### Calculated density of states near the Fermi level and maximum shift of a host atom of point defects in crystals that contain zinc

The following table gathers 12 point defects in crystals that contain zinc, together with their density of states near the Fermi level and maximum shift of a host atom as calculated at the r2SCAN level in the unnamed code.

| crystal | crystal structure | defect | DOS within 0.4 eV of the Fermi level (states/eV per atom) | max. shift of a host atom (Å) |
|---|---|---|---|---|
| MnZnNi6 | P4/mmm | Ni-on-Mn antisite, cell of 32 atoms | 0.8 | 0.04 |
| Zr6ZnSb2 | P-62m | H interstitial, cell of 28 atoms | 0.6 | 0.06 |
| ZnCuS2 | P-4m2 | Zn-on-Cu antisite, cell of 32 atoms | 0.5 | 0.05 |
| Mn6ZnGeN2 | P4/mmm | Zn-on-Ge antisite, cell of 40 atoms | 0.5 | 0.02 |
| CaZnNiP2 | I-4m2 | P vacancy, cell of 24 atoms | 0.4 | 0.67 |
| La2MgZn3Al4 | P-4m2 | Zn vacancy (4-fold site), cell of 29 atoms | 0.4 | 0.04 |
| Mg3ZnIn2 | P-62m | B interstitial, cell of 37 atoms | 0.4 | 0.26 |
| Mn2ZnO6 | P-31m | O vacancy, cell of 26 atoms | 0.3 | 0.31 |
| Zn3Al2Pt3 | Pm | Pt-on-Al antisite (13-fold site), cell of 32 atoms | 0.3 | 0.29 |
| ZnCuAgPt | Pmm2 | Ag-on-Zn antisite, cell of 32 atoms | 0.3 | 0.15 |
| Sr3Zn4Sb4 | Immm | Sb vacancy (6-fold site), cell of 32 atoms | 0.2 | 2.13 |
| ZnSnSbAs | R3m | As vacancy, cell of 27 atoms | 0.1 | 0.68 |

The maximum shift of a host atom ranges from 0.02 Å for the Zn-on-Ge antisite in Mn6ZnGeN2 up to 2.13 Å for the Sb vacancy in Sr3Zn4Sb4. As a rule, though not without exceptions, the crystals whose maximum shift of a host atom is larger are those whose density of states near the Fermi level is lower. Not every pair follows the trend. Compare the P vacancy in CaZnNiP2 and the Ag-on-Zn antisite in ZnCuAgPt: the maximum shift of a host atom is 0.67 Å for the P vacancy in CaZnNiP2 and 0.15 Å for the Ag-on-Zn antisite in ZnCuAgPt, while the density of states near the Fermi level is 0.4 states/eV per atom and 0.3 states/eV per atom, so here the density of states near the Fermi level is higher for the crystal whose maximum shift of a host atom is larger. A further exception is the H interstitial in Zr6ZnSb2. Its maximum shift of a host atom of 0.06 Å is larger than that of the Zn vacancy in La2MgZn3Al4, which has 0.04 Å, but its density of states near the Fermi level is higher, at 0.6 states/eV per atom compared with 0.4 states/eV per atom. The P vacancy in CaZnNiP2 and the As vacancy in ZnSnSbAs have nearly equal maximum shifts of a host atom, 0.67 Å and 0.68 Å, yet quite different densities of states near the Fermi level, 0.4 states/eV per atom and 0.1 states/eV per atom.